Computed distance to the site's neighbours and substitution energy of selected point defects in crystals that contain antimony

This file covers 17 point defects in crystals that contain antimony. Their distance to the site's neighbours and substitution energy are results of calculations with PBEsol in VASP 6.6.1, not measured values.

| crystal | crystal structure | defect | mean distance to neighbours (Å) | substitution energy (eV) |
|---|---|---|---|---|
| MnCuSb | I-4m2 | Sn-doped, cell of 24 atoms | 2.5922 | -0.1 |
| AlGaInSb3 | Pmm2 | Si-doped, cell of 24 atoms | 2.4667 | 1.0 |
| MnNi2Sb | Heusler | Al-doped, cell of 32 atoms | 2.6961 | 1.3 |
| GaInSbAs | P3m1 | Zn-doped, cell of 36 atoms | 2.5631 | 0.5 |
| NbSbTe4 | P2/m | Re-doped, cell of 24 atoms | 2.7059 | 1.7 |
| In2SbP | R3m | Sn-doped, cell of 28 atoms | 2.7389 | 0.6 |
| MnNiSb | half-Heusler | Pd-doped, cell of 24 atoms | 2.6143 | 0.0 |
| In2SbAs | R3m | Te-doped, cell of 28 atoms | 2.9011 | -0.1 |
| Ga4Sb3P | P-43m | Cd-doped, cell of 32 atoms | 2.6862 | 0.6 |
| ZnNiSb | half-Heusler | Ag-doped, cell of 24 atoms | 2.6941 | 1.1 |
| Cu3SbSe4 | I-42m | Bi-doped, cell of 32 atoms | 2.7389 | 0.0 |
| InAlSb2 | P-4m2 | Te-doped, cell of 32 atoms | 2.8480 | 0.3 |
| Ga2SbP | P3m1 | Sn-doped, cell of 36 atoms | 2.5572 | 0.4 |
| Ti4AlSbC2 | P-6m2 | Sn-doped, cell of 32 atoms | 3.0140 | -0.6 |
| BSb | zinc blende | Ga-doped, cell of 54 atoms | 2.4796 | 0.3 |
| Rb2Ca2SbAs | P4mm | Sr-doped, +1.5% biaxial strain in the (001) plane, cell of 24 atoms | 4.0250 | 0.6 |
| BiSbSe3 | – | Ti-doped, sheet, cell of 20 atoms | 2.6208 | -1.4 |

Values of the distance to the site's neighbours lie between 2.4667 Å, for Si-doped AlGaInSb3, and 4.0250 Å, for Sr-doped Rb2Ca2SbAs. In this table, the distance to the site's neighbours and the substitution energy show no clear relation. Averaged over the 3 crystals that contain arsenic, the distance to the site's neighbours is 3.1631 Å, while the remaining crystals average 2.6752 Å.